# Table of mean nearest-neighbour distance and surface energy for films with (110) faces that contain selenium

The mean nearest-neighbour distance and surface energy shown here were obtained from PET-MAD-S 1.6+D3(BJ) calculations in UPET 0.3.1 for 6 films with (110) faces that contain selenium.

| crystal | crystal structure | film | mean nearest-neighbour distance (Å) | surface energy (J/m²) |
|---|---|---|---|---|
| GaAgSe2(110) | I-42d | 4.3 Å | 2.39 | 0.4 |
| InAgSe2(110) | I-42d | 13.1 Å | 2.58 | 0.5 |
| HgSe(110) | zinc blende | 6.5 Å | 2.62 | 0.4 |
| CaSeO3(110) | Pnma | 7.8 Å | 1.81 | 0.7 |
| InCuSe2(110) | I-42d | 4.2 Å | 2.44 | 0.5 |
| GaCuSe2(110) | I-42d | 8.0 Å | 2.36 | 0.6 |

I found that a higher surface energy usually went together with a smaller mean nearest-neighbour distance. An exception to this was InAgSe2(110): its surface energy (0.5 J/m²) was higher than that of GaAgSe2(110) (0.4 J/m²), but its mean nearest-neighbour distance (2.58 Å) was larger than that of GaAgSe2(110) (2.39 Å).